Calculated maximum atomic spin moment and work function for 12 single layers that contain sulfur. Method: rev-vdW-DF2. Code: VASP.

| crystal | max. spin moment of an atom (μB) | work function (eV) |
|---|---|---|
| Ga2FeS4 | 3.228 | 4.51 |
| MnCrP2S6 | 3.940 | 4.66 |
| CoC2S2N2 | 0.775 | 4.83 |
| CoMoSe2S2 | 0.683 | 5.12 |
| HfVTe2S2 | 1.218 | 5.24 |
| FeC2S2N2 | 3.374 | 5.27 |
| MnPS3 | 4.277 | 5.40 |
| HfCrTe2S2 | 2.585 | 5.42 |
| FePS3 | 3.217 | 5.49 |
| MnSeS | 2.693 | 5.51 |
| MnGe2S4 | 2.713 | 5.77 |
| VS2 | 0.793 | 6.12 |

Work function and maximum atomic spin moment do not follow each other here in any clear way. For work function, VS2 is at the top with 6.12 eV and Ga2FeS4 at the bottom with 4.51 eV.